# Lattice parameter a, density and formation energy for a set of crystals of space group P4/nmm that contain arsenic

The table lists the lattice parameter a, density and formation energy of 7 crystals of space group P4/nmm that contain arsenic, calculated with PET-OMat-S in UPET.

```
crystal,a (Å),density (g/cm³),formation energy (eV/atom)
ThAsTe,4.3090,8.718,-1.1710
LaZn2GaAs,4.5588,6.691,-0.5129
SrZn2As2,4.8080,5.578,-0.4894
NaZnAs,4.2026,4.314,-0.4114
NiRhAs,3.5902,9.798,-0.3770
Pt6SbAs,3.9602,16.953,-0.1079
CoWAs,3.6488,12.813,0.1119
```

Among the listed crystals, formation energy is highest for CoWAs (0.1119 eV/atom) and lowest for ThAsTe (-1.1710 eV/atom). In most cases the formation energy is lower where the lattice parameter a is larger. For SrZn2As2 and ThAsTe the trend does not hold: SrZn2As2 has the larger lattice parameter a (4.8080 Å, 4.3090 Å for ThAsTe), and its formation energy of -0.4894 eV/atom is higher than the -1.1710 eV/atom of ThAsTe.